### Table of minimum direct gap, electron affinity and surface energy: films with (010) faces

We calculated the minimum direct gap, electron affinity and surface energy of 8 films with (010) faces with r2SCAN, using VASP. The results are collected in the table.

| crystal | crystal structure | film | minimum direct gap (eV) | electron affinity (eV) | surface energy (J/m²) |
|---|---|---|---|---|---|
| MgSc2GeO6(010) | P2_1/c | 5.3 Å | 3.904 | 2.68 | 1.498 |
| TlBS3(010) | P2_1/c | 17.6 Å | 2.344 | 2.78 | 0.095 |
| LiHC2O2(010) | P-1 | 9.4 Å | 3.467 | 3.19 | 0.341 |
| Al2GaInSb4(010) | Cm | 4.4 Å | 1.664 | 3.72 | 0.465 |
| Ge2TeSe(010) | Cm | 12.1 Å | 1.003 | 4.15 | 0.312 |
| Nb2O5(010) | Pmmn | 13.0 Å | 2.645 | 4.36 | 0.787 |
| Cu2SiSe3(010) | Cc | 17.4 Å | 0.912 | 4.67 | 0.386 |
| HfTiS4(010) | Pc | 12.4 Å | 1.196 | 5.23 | 0.878 |

On the whole, a larger minimum direct gap goes together with a smaller electron affinity in this table. Compare Nb2O5(010) with Al2GaInSb4(010). The minimum direct gap of Nb2O5(010) is larger (2.645 eV against 1.664 eV), while its electron affinity is larger (4.36 eV against 3.72 eV), contrary to the tendency. The largest minimum direct gap in the table belongs to MgSc2GeO6(010), at 3.904 eV. The smallest belongs to Cu2SiSe3(010), at 0.912 eV.